Computed Fermi velocity, volume per atom, density of states near the Fermi level and bulk modulus of crystals with the Heusler structure

This table covers 13 crystals with the Heusler structure. The Fermi velocity, volume per atom, density of states near the Fermi level and bulk modulus shown for each were calculated with LDA, with Quantum ESPRESSO as the code.

```
crystal	mean Fermi velocity (×10⁵ m/s)	volume per atom (Å³)	DOS within 0.2 eV of the Fermi level (states/eV per atom)	bulk modulus (GPa)
LiIn2Rh	9.4	15.924	0.3	118.04
LiIn2Ir	9.3	16.119	0.3	131.37
ScPd2Sn	4.9	16.612	0.5	155.98
LiPd2Ge	7.3	13.024	0.4	157.30
ScGaNi2	4.8	12.758	0.6	163.41
LiAg2Ge	10.7	15.032	0.2	92.00
TaInNi2	3.7	13.742	0.5	213.37
Al2CoCu	5.8	11.649	0.5	175.22
Al2CuRh	8.6	12.752	0.3	182.78
LiCu2Ge	11.1	11.704	0.2	120.14
LiCo2Ge	3.9	10.158	0.6	192.86
ScGaPd2	6.3	15.108	0.5	161.62
YPd2Sn	5.1	18.213	0.5	136.99
```

The bulk modulus is highest for TaInNi2 (213.37 GPa) and lowest for LiAg2Ge (92.00 GPa). There is a tendency for a higher Fermi velocity to come with a lower bulk modulus, with some exceptions.

The trend does not hold for Al2CuRh and ScPd2Sn. The Fermi velocity is 8.6 ×10⁵ m/s for Al2CuRh and 4.9 ×10⁵ m/s for ScPd2Sn, while the bulk modulus is 182.78 GPa for Al2CuRh, which is higher than the 155.98 GPa of ScPd2Sn. If we take only the 6 crystals that contain lithium, the mean bulk modulus is 135.28 GPa. For the rest it is 169.91 GPa.

As is usual for LDA, volumes run slightly small and densities slightly large compared with measurements.